For 12 crystals of space group P6_3/mmc, the elastic constant C44, maximum zone-centre phonon frequency without LO shift, elastic constant C11 and density were calculated with PBEsol, using GPAW 26.7.0, and are given in the following table.

| crystal | C44 (GPa) | max. phonon at Γ, no LO shift (cm⁻¹) | C11 (GPa) | density (g/cm³) |
|---|---|---|---|---|
| Sn | 18.80 | 188 | 77.15 | 5.7 |
| TiAlMo2C2 | 162.97 | 725 | 409.17 | 6.8 |
| Li3As | 21.67 | 466 | 90.47 | 2.5 |
| TiBeSi | 128.18 | 705 | 315.63 | 3.8 |
| SiSn | 30.60 | 449 | 118.09 | 4.6 |
| ScAl3C3 | 151.05 | 789 | 379.22 | 3.3 |
| AlW3C2 | 108.23 | 665 | 395.73 | 13.5 |
| NaAuSe | 7.79 | 152 | 109.98 | 7.3 |
| ScInSe3 | 22.04 | 310 | 82.61 | 5.0 |
| TiNb2AlC2 | 158.44 | 671 | 370.09 | 6.1 |
| TaBeSi | 137.03 | 723 | 354.67 | 9.5 |
| Ta2Al3Ir | 120.39 | 547 | 334.79 | 11.6 |

- With respect to the elastic constant C44, the extremes are TiAlMo2C2 at 162.97 GPa and NaAuSe at 7.79 GPa.
- The maximum zone-centre phonon frequency without LO shift and the elastic constant C44 tend to rise together across the table.
- An exception is TaBeSi compared with TiNb2AlC2. Although TaBeSi has the higher maximum zone-centre phonon frequency without LO shift, 723 cm⁻¹ against 671 cm⁻¹, its elastic constant C44 of 137.03 GPa is lower than the 158.44 GPa of TiNb2AlC2.
- A mean elastic constant C44 of 140.22 GPa is found for the 5 crystals that contain aluminium, and one of 52.30 GPa for the rest.